### Computed minimum direct gaps for a set of crystals that contain silicon

The following table lists 15 crystals that contain silicon together with their minimum direct gaps, values that were obtained from r2SCAN calculations carried out in the unnamed code. The geometries were not relaxed anew here, but taken from an earlier relaxation with PBEsol. Unlike the other columns, the mean atomic mass is not calculated but simply follows from the formula of each crystal. The calculations do not indicate whether every crystal listed here can be made, and some of them are so far known only on paper.

\begin{tabular}{lrr}
\hline
crystal & minimum direct gap (eV) & mean atomic mass (u) \\
\hline
Si2GeN4 (Pm) & 4.279 & 26.40 \\
SiGe2SnO8 (P1) & 4.037 & 35.00 \\
Si3N4 (Fd-3m) & 4.036 & 20.04 \\
Ti3SiO8 (C2) & 3.969 & 24.97 \\
Si2SnO6 (C222) & 3.935 & 30.10 \\
Sc2GaInSiO8 (Cm) & 3.817 & 33.12 \\
MnSiN2 (Pna2\_1) & 2.672 & 27.76 \\
SiSn2CO8 (P3m1) & 1.890 & 33.79 \\
Si2C3 (R3m) & 1.791 & 18.44 \\
Si4GeSn (P-1) & 1.099 & 50.61 \\
Cd2SiSnO6 (Fm-3m) & 0.847 & 46.76 \\
Si7Ge5 (Cm) & 0.743 & 46.65 \\
Ru2SiGe (P2\_1) & 0.343 & 75.71 \\
Si4Ge6SnPb (Cm) & 0.324 & 72.84 \\
SiGe3 (C2/m) & 0.272 & 61.49 \\
\hline
\end{tabular}

The largest minimum direct gap in the table is found for Si2GeN4, namely 4.279 eV, and the smallest for SiGe3, namely 0.272 eV. As a rough tendency, rather than a strict rule, the mean atomic mass is lower for those crystals whose minimum direct gap is larger. The comparison between SiGe2SnO8 and Si2C3 does not fit this picture. The minimum direct gap of SiGe2SnO8 is 4.037 eV, larger than the 1.791 eV of Si2C3, but the mean atomic mass of SiGe2SnO8 is higher, at 35.00 u compared with 18.44 u. The 3 crystals that contain nitrogen have a mean minimum direct gap of 3.662 eV, while the remaining ones have a mean of 1.922 eV.